# Calculated volume per atom and density of crystals of two elements

To get a feel for how such data can be read, we start from a table of 10 crystals of two elements. Their volume per atom and density were calculated with r2SCAN in the unnamed plane-wave code.

| crystal | structure | volume per atom (Å³) | density (g/cm³) |
|---|---|---|---|
| KCl | zinc blende | 43.1 | 1.4 |
| NaI | P6_3/mmc | 41.0 | 3.0 |
| KCl | P6/mmm | 34.0 | 1.8 |
| GeBr | CsCl type | 23.4 | 5.4 |
| PtSe2 | rutile | 21.9 | 8.9 |
| Zr3O | Cu3Au type | 18.2 | 6.6 |
| TaAs | I4_1md | 17.3 | 12.2 |
| Ta3N | Cu3Au type | 15.3 | 15.2 |
| PdOs | CsCl type | 14.5 | 17.0 |
| TaSi2 | P6_422 | 14.4 | 9.1 |

If we sort the table by volume per atom, KCl (zinc blende) comes out on top with 43.1 Å³, and TaSi2 sits at the bottom with 14.4 Å³. In most cases, the crystal with the larger volume per atom of a pair is also the one whose density is lower, so one property tends to fall as the other rises. We should not expect the rule to hold for every pair. For Ta3N and TaSi2, the volume per atom values are 15.3 Å³ and 14.4 Å³, so Ta3N has the larger one, but the density values are 15.2 g/cm³ and 9.1 g/cm³, and the density of Ta3N is higher. It may seem surprising that Ta3N is denser than TaSi2 when its volume per atom is larger. The reason is simply that its mean atomic mass, 139.2 u, is higher than that of TaSi2, 79.0 u. Because density is this mass divided by the volume per atom, the heavier atoms more than make up for the extra room. Among the crystals listed, 3 contain tantalum. Their volume per atom averages 15.7 Å³, compared with 28.0 Å³ for the others. PdOs and TaSi2 are close in volume per atom, at 14.5 Å³ and 14.4 Å³, but they differ clearly in density, which is 17.0 g/cm³ for PdOs and 9.1 g/cm³ for TaSi2.